### Calculated mean nearest-neighbour distance, density and formation energy for crystals that contain copper

For 12 crystals that contain copper, the mean nearest-neighbour distance, density and formation energy were calculated with PBEsol in VASP 6.6.1 and are given in the table. The mean atomic mass is not a calculated result but follows from the formula.

```
crystal             mean nearest-neighbour distance (Å)  mean atomic mass (u)  density (g/cm³)  formation energy (eV/atom)
BaSrFeCuO6 (F-43m)                               2.0618                 44.03              6.3                      -1.740
CuIr2 (fluorite)                                 2.4349                149.33             16.7                       0.830
Co4Cu (Cm)                                       2.4311                 59.86              9.4                       0.091
Cu4PdSn (F-43m)                                  2.5607                 79.89              9.8                      -0.089
Sc4CuAg3O8 (R-3m)                                2.0150                 43.44              5.4                      -2.359
CuRu (Cmmm)                                      2.5511                 82.31             10.7                       0.422
Cu2AgSn2 (C2/m)                                  2.6378                 94.48              8.9                       0.061
MgCd3Cu8 (P-4m2)                                 2.5947                 72.49              8.6                      -0.041
Nb3Cu4 (I4/mmm)                                  2.6059                 76.13              8.8                       0.160
InCu2 (P6_3/mmc)                                 2.5690                 80.64              9.1                       0.068
Al2Cu4Pt (R3m)                                   2.5362                 71.89              9.1                      -0.061
TaCoCu (Cmcm)                                    2.4859                101.14             13.2                      -0.028
```

The density mostly increases along with the mean atomic mass. An exception is Cu2AgSn2: its mean atomic mass is higher than that of Co4Cu (94.48 u against 59.86 u), yet its density is lower (8.9 g/cm³ against 9.4 g/cm³). For Cu2AgSn2, heavier atoms are combined with a lower density than for Co4Cu. The explanation lies in the volume per atom, which is 17.651 Å³ for Cu2AgSn2 and only 10.534 Å³ for Co4Cu. Among the crystals listed, the density is highest for CuIr2 at 16.7 g/cm³ and lowest for Sc4CuAg3O8 at 5.4 g/cm³.